### Results for point defects in crystals that contain molybdenum: density of states near the Fermi level and distance to the site's neighbours

The table below gives the density of states near the Fermi level and distance to the site's neighbours of 8 point defects in crystals that contain molybdenum. All values were calculated with r2SCAN in VASP.

| crystal | crystal structure | defect | DOS within 0.4 eV of the Fermi level (states/eV per atom) | mean distance to neighbours (Å) |
|---|---|---|---|---|
| HfNb2Mo3N6 | P-6m2 | 4.17% C | 0.40 | 2.18 |
| TaMoC2 | P-6m2 | 25% Nb | 0.48 | 2.28 |
| AlMoB | Cmcm | 10% Ga | 0.20 | 2.34 |
| Nb2MoSi6 | C222 | 12.5% Ta | 0.29 | 2.68 |
| ReMo3 | P4/mmm | 16.7% Ta | 0.65 | 2.73 |
| NbMoAs2 | P-3m1 | Sn-doped, cell of 32 atoms | 0.46 | 2.75 |
| IrMo3 | Pm-3n | 25% Pt | 1.04 | 2.79 |
| Mo3Sb7 | Im-3m | 7.14% Sn | 0.86 | 2.97 |

The distance to the site's neighbours ranges from 2.18 Å for HfNb2Mo3N6 with 4.17% C to 2.97 Å for Mo3Sb7 with 7.14% Sn. In most cases, the crystals with a larger distance to the site's neighbours are also those with a higher density of states near the Fermi level. Compare AlMoB with 10% Ga with HfNb2Mo3N6 with 4.17% C. The distance to the site's neighbours of AlMoB with 10% Ga is larger (2.34 Å against 2.18 Å), while its density of states near the Fermi level is lower (0.20 states/eV per atom against 0.40 states/eV per atom), contrary to the tendency.